## A look at the band gaps of crystals that contain gallium

Using GPAW and r2SCAN, I worked out the band gaps of 10 crystals that contain gallium. The results are gathered in the table. The geometries were relaxed beforehand, using PBE. I include the mean atomic mass for reference. It depends only on the formula.

```
crystal             band gap (eV)  mean atomic mass (u)
LuAl2GaO6 (R3)               4.31                 39.47
YGa2InO6 (R3)                2.74                 43.92
AlGa2N3 (P-3m1)              1.96                 34.74
GaAlAs2 (P3m1)               1.10                 61.64
GaP (R-3m)                   1.06                 50.35
Al2GaIn2As4P (Cm)            0.99                 68.40
Ga2Tl2Te3Se (Fmm2)           0.81                126.25
GaTlTeS (Pm)                 0.48                108.44
GaBAs2 (R3m)                 0.41                 57.59
Ta2GaC (P6_3/mmc)            0.00                110.91
```

The largest band gap in the table belongs to LuAl2GaO6, at 4.31 eV, and the smallest to Ta2GaC, at 0.00 eV. As a rule of thumb, the band gap and the mean atomic mass pull in opposite directions here: where the band gap is larger, the mean atomic mass tends to be lower. Al2GaIn2As4P and GaBAs2 break the pattern. With 0.99 eV, Al2GaIn2As4P has the larger band gap (against 0.41 eV for GaBAs2), while its mean atomic mass of 68.40 u is higher than the 57.59 u of GaBAs2. The 4 crystals that contain aluminium average 2.09 eV in band gap. The remaining ones average 0.92 eV.